The volume per atom and density of crystals of two elements

The table below lists the volume per atom and density of 9 crystals of two elements, all calculated with LDA in ABINIT.

| crystal | structure | volume per atom (Å³) | density (g/cm³) |
|---|---|---|---|
| Mo2N | R-3m | 11.56 | 9.86 |
| HfC | NiAs type | 11.93 | 13.26 |
| ZrC | NiAs type | 12.50 | 6.86 |
| MoGe2 | I4/mmm | 14.55 | 9.18 |
| TiAl3 | Pmm2 | 15.48 | 3.45 |
| TiAu | WC type | 16.02 | 12.69 |
| MgSi | Cmcm | 16.88 | 2.58 |
| ZrS3 | P2_1/m | 19.65 | 3.96 |
| Al2Cl | antifluorite | 25.46 | 1.94 |

For volume per atom, Al2Cl sits at the upper end of the table with 25.46 Å³ and Mo2N at the lower end with 11.56 Å³. A higher density tends to go with a smaller volume per atom in this table. One pair that breaks the pattern is TiAu and ZrC. Although TiAu has a higher density (12.69 g/cm³, compared with 6.86 g/cm³ for ZrC), its volume per atom is larger (16.02 Å³, compared with 12.50 Å³). Because density is the mean atomic mass divided by the volume per atom, heavier atoms can compensate for a looser packing. That is what happens with TiAu: its atoms average 122 u, against 52 u for ZrC, so it is the denser crystal despite its larger volume per atom.